### Calculated longitudinal speed of sound and density for crystals of space group Imma

The 19 crystals of space group Imma in the following table were each treated with SevenNet-0 in SevenNet 0.13.0, and the table shows the calculated longitudinal speed of sound and density.

```
crystal     longitudinal speed of sound (km/s)  density (g/cm³)
TiSnS4                                   4.032             3.66
ScAlO3                                   8.946             4.07
MoSnS4                                   3.280             4.19
CoCu2S4                                  5.342             4.65
MgZnGeO4                                 7.197             5.07
BaZrTi2O7                                6.950             5.18
YAlO3                                    7.553             5.21
MgZnSnO4                                 6.131             5.31
BaPdS2                                   3.827             5.51
LiCuAg                                   4.069             5.84
LiCuPd                                   4.726             6.33
Ba2ZrHfSO5                               6.044             6.51
CaTa2SnO7                                6.018             6.99
SrPbO3                                   4.632             7.35
Sn2BiSbO7                                5.715             7.43
BaPbO3                                   4.085             7.89
MnCo2Sn3                                 4.487             8.13
LiCuPt                                   4.117             9.57
TaNbC2                                   6.660            10.90
```

The density ranges from 3.66 g/cm³ for TiSnS4 to 10.90 g/cm³ for TaNbC2. Knowing the longitudinal speed of sound of a crystal in this table tells us little about its density. A similar longitudinal speed of sound does not imply a similar density. For TiSnS4 and BaPbO3 the longitudinal speeds of sound are 4.032 km/s and 4.085 km/s, whereas the densities are 3.66 g/cm³ and 7.89 g/cm³.